Calculated transverse speed of sound and lattice parameter a of crystals with the rock-salt structure

The transverse speed of sound and lattice parameter a of 10 crystals with the rock-salt structure are listed below. They were computed with VASP 6.6.1, using AM05.

```
crystal  transverse speed of sound (km/s)   a (Å)
AlN                                  7.46  4.0423
TiC                                  6.14  4.2920
TaC                                  3.96  4.4348
HfN                                  3.51  4.4847
HfC                                  3.87  4.5987
TiP                                  4.50  4.9226
LaO                                  2.99  5.0953
TiAs                                 3.34  5.1177
MgS                                  4.50  5.1858
PbS                                  2.08  5.9219
```

- The transverse speed of sound of AlN is 7.46 km/s, the highest in the table. The transverse speed of sound of PbS is 2.08 km/s, the lowest.
- As a tendency, the transverse speed of sound is lower in crystals whose lattice parameter a is larger. This does not hold for every pair.
- The tendency fails for MgS and HfN. Of the two, MgS has the larger lattice parameter a, with 5.1858 Å against 4.4847 Å. But the transverse speed of sound of MgS is higher: 4.50 km/s against 3.51 km/s.